### Calculated density of states near the Fermi level, density and volume per atom for crystals of three elements

The table gives density of states near the Fermi level, density and volume per atom for 16 crystals of three elements, calculated with PBE in GPAW. The mean atomic masses are fixed by the formulas and were not calculated.

| crystal | structure | DOS within 0.2 eV of the Fermi level (states/eV per atom) | density (g/cm³) | mean atomic mass (u) | volume per atom (Å³) |
|---|---|---|---|---|---|
| WMoS6 | P4mm | 0.26 | 3.0 | 59.02 | 32.9 |
| TiVSi4 | Amm2 | 0.53 | 4.2 | 35.19 | 13.8 |
| ScNbH2 | Pmmm | 0.46 | 5.0 | 34.97 | 11.6 |
| Ga4Sb3P | P-43m | 0.02 | 5.1 | 84.39 | 27.6 |
| ZrSnSe4 | P-4m2 | 0.21 | 5.7 | 87.64 | 25.7 |
| Al4CoNi3 | R3 | 0.66 | 5.8 | 42.87 | 12.4 |
| Li2InRh | F-43m | 0.37 | 6.1 | 57.90 | 15.8 |
| V6AlSb | Pm-3 | 1.54 | 6.5 | 56.80 | 14.6 |
| TaWSe8 | P422 | 0.33 | 7.2 | 99.66 | 23.0 |
| MnFe2Si | Heusler | 1.02 | 7.4 | 48.68 | 11.0 |
| CsNaAu2 | P4/mmm | 0.08 | 7.4 | 137.46 | 31.0 |
| NbNi2Ge | Pmmn | 0.91 | 8.6 | 70.73 | 13.6 |
| LaPt2Si2 | P4/nmm | 0.52 | 10.5 | 117.05 | 18.6 |
| Cr3PtN | Pm-3m | 1.33 | 10.7 | 73.02 | 11.3 |
| V2WMo | Heusler | 0.75 | 10.9 | 95.42 | 14.6 |
| Ta2Co3Mo3 | Amm2 | 1.29 | 11.8 | 103.32 | 14.6 |

At the ends of the volume per atom range stand MnFe2Si, with 11.0 Å³, and WMoS6, with 32.9 Å³. Volume per atom and density of states near the Fermi level tend to move in opposite directions in this table.

An exception is V6AlSb. Its volume per atom, 14.6 Å³, is larger than that of ScNbH2, 11.6 Å³, but its density of states near the Fermi level, 1.54 states/eV per atom, is higher than the 0.46 states/eV per atom of ScNbH2. Averaged over the 3 crystals that contain tungsten, the volume per atom is 23.5 Å³, against 17.0 Å³ for the rest.